Results for point defects in crystals that contain tellurium: maximum atomic spin moment and gap between filled and empty levels

All values below come from r2SCAN+D3(BJ)-ATM calculations in the unnamed plane-wave code and give the maximum atomic spin moment and gap between filled and empty levels of 7 point defects in crystals that contain tellurium.

| crystal | crystal structure | defect | max. spin moment of an atom (μB) | gap between filled and empty levels (eV) |
|---|---|---|---|---|
| Sb6Te4Se4S | – | 16.7% Si, sheet | 0.163 | 0.096 |
| Mg2Zn4Te5Se | P3m1 | Zn-on-Te antisite (site 5 of 5), cell of 36 atoms | 0.218 | 0.000 |
| Zn3TeO6 | R3 | Zn vacancy (site 1 of 3), cell of 39 atoms | 0.243 | 0.083 |
| BeTe | zinc blende | Sn-doped, cell of 54 atoms | 0.330 | 0.000 |
| LaBiTe2O | P4/nmm | As-doped, cell of 30 atoms | 0.365 | 0.045 |
| ZnTe | zinc blende | Zr-doped, cell of 32 atoms | 1.178 | 0.506 |
| CdTe | zinc blende | Ru-doped, cell of 32 atoms | 1.496 | 0.000 |

The largest maximum atomic spin moment belongs to Ru-doped CdTe (1.496 μB), the smallest to Sb6Te4Se4S with 16.7% Si (0.163 μB). Knowing the gap between filled and empty levels of a crystal here says little about its maximum atomic spin moment.